## Calculated lattice parameter a and minimum direct gap of crystals of space group P-43m that contain phosphorus

The table lists lattice parameter a and minimum direct gap for 7 crystals of space group P-43m that contain phosphorus. All values were calculated with LDA in CP2K 2026.2.

```
crystal  a (Å)  minimum direct gap (eV)
B4P3N     4.28                    0.587
Al4P3N    5.14                    0.559
Al3GaP4   5.42                    1.502
Ga3InP4   5.51                    1.127
Al3InP4   5.53                    1.654
Al4As3P   5.58                    1.380
AlB3P4    4.75                    0.974
```

The minimum direct gap ranges from 0.559 eV for Al4P3N to 1.654 eV for Al3InP4. Where the lattice parameter a is larger, the minimum direct gap is mostly larger as well. Not every pair fits. For Al4P3N the lattice parameter a is 5.14 Å, for B4P3N it is 4.28 Å, so Al4P3N has the larger lattice parameter a. Its minimum direct gap, 0.559 eV, is still smaller than that of B4P3N, 0.587 eV. Ga3InP4 and Al3InP4 nearly match in lattice parameter a, at 5.51 Å and 5.53 Å. They differ clearly in minimum direct gap, at 1.127 eV and 1.654 eV.